### Calculated band gap and surface energy for films with (010) faces

The table lists band gap and surface energy for 8 films with (010) faces. All values were calculated with PBE+D3 in SIESTA.

```
crystal	crystal structure	film	band gap (eV)	surface energy (J/m²)
MgZnO2(010)	Cmmm	7.9 Å	0.0	3.472
SnSiO4(010)	Cmmm	12.9 Å	1.1	1.379
LaSbO4(010)	Pbcn	12.9 Å	2.3	1.188
CaHgF4(010)	Cmmm	11.1 Å	2.2	0.602
Cd4SeS3(010)	Cm	4.2 Å	2.5	0.480
Mg2Zn3Te5(010)	R3m	6.6 Å	2.3	0.444
BaSnS2(010)	P2_1/c	6.0 Å	2.0	0.360
ZnHg2Te3(010)	Imm2	13.8 Å	0.9	0.343
```

At the top of the band gap range is Cd4SeS3(010), with 2.5 eV. At the bottom is MgZnO2(010), with 0.0 eV. The surface energy and the band gap show no clear relation in this table.